For 13 crystals that contain silicon, the mean nearest-neighbour distance, band gap and formation energy were calculated with r2SCAN using VASP, and the results are collected below.

| crystal | mean nearest-neighbour distance (Å) | band gap (eV) | formation energy (eV/atom) |
|---|---|---|---|
| BeSiN2 (Pna2_1) | 1.74 | 5.811 | −1.4400 |
| Al7Si7Ge2 (P3m1) | 2.42 | 0.000 | 0.2895 |
| Si3Sn (R3m) | 2.41 | 0.349 | 0.1432 |
| Hf2NiPt5Si8 (Pm) | 2.45 | 0.000 | −0.5119 |
| Ti3VSi2Ge2 (Pmmm) | 2.58 | 0.000 | −0.4059 |
| Zr4Ag4Si5Ge3 (I-42m) | 2.71 | 0.000 | −0.3532 |
| Si3CN4 (Pm) | 1.64 | 1.309 | −0.5158 |
| Pt6SiGe2 (P-6) | 2.47 | 0.000 | −0.4534 |
| SiP2C (P2_1) | 1.87 | 0.000 | 0.4506 |
| Sr3SiS (Imma) | 2.95 | 0.804 | −1.1290 |
| SnSiO4 (Cc) | 1.67 | 3.677 | −2.2281 |
| Sr2SiCN4 (C2/m) | 1.70 | 1.787 | −0.8204 |
| Si5Ge (P-6m2) | 2.36 | 0.583 | 0.0206 |

- The 3 crystals that contain nitrogen have a mean band gap of 2.969 eV, the others one of 0.541 eV.
- In general, where the band gap is larger, the formation energy is lower, with some exceptions.
- It does not hold for Si5Ge and Hf2NiPt5Si8. Here the crystal with the larger band gap, Si5Ge (0.583 eV against 0.000 eV), is also the one whose formation energy is higher (0.0206 eV/atom against −0.5119 eV/atom).